We calculated maximum zone-centre phonon frequency without LO shift, elastic constant C13 and longitudinal speed of sound for 12 crystals of two elements with PET-OMat-S, using UPET 0.3.1. The table gives the results. The mean atomic mass is not a calculated result but follows from the formula.

| crystal | mean atomic mass (u) | max. phonon at Γ, no LO shift (cm⁻¹) | C13 (GPa) | longitudinal speed of sound (km/s) |
|---|---|---|---|---|
| Si3N4 (P6_3/m) | 20.0 | 1028 | 106.27 | 11.128 |
| Si5Ge (P3m1) | 35.5 | 493 | 35.23 | 7.532 |
| Al2Ru (I4/mmm) | 51.7 | 433 | 116.90 | 7.123 |
| Co3Cu (P-6m2) | 60.1 | 277 | 91.90 | 5.507 |
| Ge4C (I-4m2) | 60.5 | 538 | 56.21 | 5.369 |
| SnC (P6_3mc) | 65.4 | 639 | 44.27 | 6.024 |
| TaB2 (R-3m) | 67.5 | 873 | 182.49 | 6.810 |
| SiSn (wurtzite) | 73.4 | 334 | 19.48 | 4.769 |
| HfCo3 (R-3m) | 88.8 | 234 | 106.82 | 4.429 |
| Ag3Rh (P-6m2) | 106.6 | 189 | 70.20 | 3.993 |
| TaRu (P4/mmm) | 141.0 | 146 | 192.04 | 4.776 |
| ZrHf3 (P-6m2) | 156.7 | 127 | 63.82 | 3.868 |

Of the crystals listed, Si3N4 has the highest maximum zone-centre phonon frequency without LO shift (1028 cm⁻¹) and ZrHf3 the lowest maximum zone-centre phonon frequency without LO shift (127 cm⁻¹). The longitudinal speed of sound and the maximum zone-centre phonon frequency without LO shift largely follow each other: a higher longitudinal speed of sound usually comes with a higher maximum zone-centre phonon frequency without LO shift. An exception: the longitudinal speed of sound of Si5Ge is higher than that of SnC (7.532 km/s against 6.024 km/s), whereas its maximum zone-centre phonon frequency without LO shift is lower (493 cm⁻¹ against 639 cm⁻¹).